## Computed values of minimum direct gap and electron affinity for films with (001) faces that contain oxygen

Listed below are the minimum direct gap and electron affinity of 6 films with (001) faces that contain oxygen. None of the values is taken from experiment: each was calculated with LDA, with VASP 6.6.1 used for the runs. The calculations were performed on structures previously relaxed with PBE.

\begin{tabular}{lrrrr}
\hline
crystal & crystal structure & film & minimum direct gap (eV) & electron affinity (eV) \\
\hline
HfO2(001) & Pbca & 10.2 Å & 3.52 & 4.12 \\
BaO2(001) & I4/mmm & 6.9 Å & 2.38 & 2.37 \\
WPbO4(001) & I4\_1/a & 12.3 Å & 3.26 & 4.44 \\
TiO2(001) & C2/m & 12.7 Å & 2.69 & 4.90 \\
SiO2(001) & P4\_12\_12 & 8.8 Å & 3.50 & 4.92 \\
ZrSiO4(001) & I4\_1/a & 5.3 Å & 4.03 & 3.68 \\
\hline
\end{tabular}

The electron affinity ranges from 2.37 eV for BaO2(001) to 4.92 eV for SiO2(001). If the crystals are sorted by electron affinity, the values of minimum direct gap show no recognisable trend.